### Crystals of space group Cm: refractive index and bulk modulus

Calculated with PBEsol in VASP 6.6.1, the refractive index and bulk modulus of 11 crystals of space group Cm are summarized in the following table.

| crystal | long-wavelength refractive index | bulk modulus (GPa) |
|---|---|---|
| ZrHfGe2O8 | 2.02 | 183.41 |
| YScC3N6 | 2.29 | 115.21 |
| Al2GaAsP2 | 3.09 | 80.97 |
| Mg2ZnAl3Sb3Te3 | 3.05 | 46.42 |
| Be6Te5S | 2.71 | 64.64 |
| Zn2SeS | 2.59 | 71.82 |
| ThZrTiO6 | 2.24 | 149.49 |
| MgZnO2 | 1.94 | 132.55 |
| ScAlGaInO6 | 1.99 | 151.23 |
| Sc2TiSiO7 | 2.03 | 146.37 |
| Al6AsP5 | 2.92 | 84.36 |

Al2GaAsP2 shows the highest refractive index in the set, 3.09, and MgZnO2 the lowest, 1.94. With few exceptions, the bulk modulus is lower where the refractive index is higher. One departure from this trend involves ZrHfGe2O8 and MgZnO2: although the refractive index of ZrHfGe2O8 is higher (2.02 versus 1.94), its bulk modulus, 183.41 GPa, is higher than that of MgZnO2, 132.55 GPa. Likewise, Al2GaAsP2 shows a higher refractive index than Be6Te5S (3.09 and 2.71, respectively) but a bulk modulus that is higher (80.97 GPa against 64.64 GPa). The 5 crystals that contain oxygen have a mean refractive index of 2.04, compared with 2.77 for the rest.